Table of minimum direct gaps for crystals of four elements

Listed are 18 crystals of four elements with their minimum direct gaps, as calculated with PBE in VASP. Structures had previously been relaxed with r2SCAN. Mean atomic masses derive from the formulas, not from the calculations. Such calculations leave open whether every one of these crystals can be made, and some are known only on paper.

| crystal | minimum direct gap (eV) | mean atomic mass (u) |
|---|---|---|
| Li3Al2GaO6 (C2/m) | 5.599 | 20.0 |
| Ba4Zr3SnO12 (P4/mmm) | 3.084 | 56.7 |
| AlGa4BN6 (P3m1) | 2.481 | 33.4 |
| LaMnSbO (P4/nmm) | 0.523 | 82.9 |
| AlGa3Sb2As2 (Pmm2) | 0.182 | 78.7 |
| Pb6TeSe3S2 (P2) | 0.453 | 139.3 |
| PbSbS2Br (C2/m) | 1.354 | 94.6 |
| Zn2Pb3Te4Se (C2/m) | 0.438 | 134.2 |
| SrCaHf2O6 (I-42m) | 4.246 | 58.1 |
| Cs2InAgCl6 (Fm-3m) | 1.046 | 70.1 |
| Sr2NbInO6 (P4/mmm) | 1.733 | 47.9 |
| Sc2AsPO8 (I-4m2) | 4.322 | 27.0 |
| HfZnCu2Se4 (I-42m) | 0.954 | 85.9 |
| SrZrAl2O6 (I-42m) | 2.843 | 32.9 |
| Hf3SnPb2O9 (P-3m1) | 2.204 | 80.8 |
| Zr2HfPb3O9 (Cmmm) | 2.441 | 75.1 |
| HfSn2Pb3O9 (Cmmm) | 2.713 | 78.8 |
| ZrHfGe2O8 (C2/m) | 2.186 | 45.2 |

Crystals with a larger minimum direct gap generally have a lower mean atomic mass. The tendency does not hold for PbSbS2Br and AlGa3Sb2As2: the minimum direct gap of PbSbS2Br is larger (1.354 eV against 0.182 eV), while its mean atomic mass is higher (94.6 u against 78.7 u). HfSn2Pb3O9 and Sr2NbInO6 also depart from the tendency: HfSn2Pb3O9 has the larger minimum direct gap (2.713 eV against 1.733 eV), yet its mean atomic mass is higher (78.8 u against 47.9 u). Crystals that contain oxygen, 11 in number, average a minimum direct gap of 2.899 eV, the others 0.987 eV. The minimum direct gap ranges from 0.182 eV for AlGa3Sb2As2 to 5.599 eV for Li3Al2GaO6.